Calculations with PBEsol, run in VASP 6.6.1, supplied the change in volume per atom, maximum gap near the Fermi level and distance to the site's neighbours of the 14 point defects in crystals that contain tin collected in the table below.

| crystal | crystal structure | defect | change in volume (%) | max. gap near the Fermi level (eV) | mean distance to neighbours (Å) |
|---|---|---|---|---|---|
| BaSrTiSnO6 | F-43m | Mg-doped, cell of 40 atoms | 0.111 | 2.897 | 2.77 |
| Ga4SnO8 | C2/m | 6.25% Cl | 3.445 | 1.672 | 2.57 |
| GeSnS4 | I-4 | Sb-doped, cell of 30 atoms | 2.678 | 1.110 | 2.50 |
| HfSiSn2O8 | Cmmm | Cl-doped, cell of 24 atoms | 4.528 | 1.303 | 2.35 |
| SiGeSnN4 | Cm | In-doped, cell of 28 atoms | 0.285 | 0.958 | 2.16 |
| Li2WSnO6 | R3 | Cd-doped, cell of 40 atoms | 3.241 | 2.594 | 2.15 |
| HfSnO4 | Cmmm | N-doped, cell of 24 atoms | 1.104 | 1.239 | 2.13 |
| BaSnF6 | R-3 | In-doped, cell of 32 atoms | 1.149 | 5.566 | 2.06 |
| Ba2TiSnO6 | Fm-3m | Ni-doped, cell of 40 atoms | −1.032 | 1.792 | 1.94 |
| Mg2SiSnN4 | C2 | Ge-doped, cell of 32 atoms | 1.277 | 2.063 | 1.87 |
| Si3Sn2C5 | R3m | B-doped, cell of 30 atoms | −2.063 | 0.841 | 1.81 |
| SnSiO4 | P2 | 4.17% N | −1.655 | 1.556 | 1.77 |
| Ge2SnN4 | P2_1/m | Si-doped, cell of 28 atoms | −1.444 | 1.303 | 1.76 |
| TiSnO4 | F-43m | Al-doped, cell of 24 atoms | −1.398 | 3.585 | 1.74 |

- Broadly speaking, a larger change in volume per atom goes hand in hand with a larger distance to the site's neighbours in this table.
- Not every crystal follows suit. Although Cd-doped Li2WSnO6 exceeds Mg-doped BaSrTiSnO6 in change in volume per atom, with 3.241 % against 0.111 %, its distance to the site's neighbours of 2.15 Å is smaller than that of Mg-doped BaSrTiSnO6, which is 2.77 Å.
- Another counterexample comes from Ge-doped Mg2SiSnN4 and In-doped SiGeSnN4. Although Ge-doped Mg2SiSnN4 has a larger change in volume per atom (1.277 % versus 0.285 %), its distance to the site's neighbours is smaller than that of In-doped SiGeSnN4, at 1.87 Å against 2.16 Å.
- At one end of the range stands Mg-doped BaSrTiSnO6, whose distance to the site's neighbours of 2.77 Å is the largest here. At the other end is Al-doped TiSnO4, with 1.74 Å.